The density, formation energy and volume per atom of 9 crystals of space group P-3m1 were calculated with WC in SIESTA 5.4.2 and are gathered in the table that follows. No calculation lies behind the mean atomic mass, which is determined by the composition given in the formula.

```
crystal,density (g/cm³),mean atomic mass (u),formation energy (eV/atom),volume per atom (Å³)
Sr3TiNb2O9,5.60,42.70,-3.21,12.65
ZrHf3Nb2N6,11.02,74.71,-1.93,11.26
KBa2Bi3O9,7.28,72.31,-1.63,16.49
Na2CuCl3,3.02,35.98,-1.40,19.77
TaNbN2,11.69,75.47,-1.38,10.72
Y3MgTl2,7.41,116.63,-0.39,26.14
In2Au9Sn,16.14,176.76,-0.08,18.18
In2Ag9Sn,10.13,109.93,-0.03,18.01
In2Cu9Sn,9.25,76.69,0.05,13.77
```

Of the crystals in the table, In2Au9Sn has the highest density, at 16.14 g/cm³, and Na2CuCl3 has the lowest, at 3.02 g/cm³. Sorting the table by density shows the mean atomic mass changing in the same direction in most cases, if not in all.

Among the crystals that break the pattern are ZrHf3Nb2N6 and Y3MgTl2, where a higher density for ZrHf3Nb2N6 (11.02 g/cm³ against 7.41 g/cm³) goes with a lower mean atomic mass (74.71 u against 116.63 u). The lower density of Y3MgTl2 follows from its atoms taking up more room than those of ZrHf3Nb2N6, 26.14 Å³ against 11.26 Å³ per atom, which outweighs their greater mass. Replacing one element by the next one down its group raises the density at every step: In2Cu9Sn 9.25 g/cm³, In2Ag9Sn 10.13 g/cm³, In2Au9Sn 16.14 g/cm³. Separating out the 3 crystals that contain indium gives a mean density of 11.84 g/cm³ for that group and 7.67 g/cm³ for the remainder.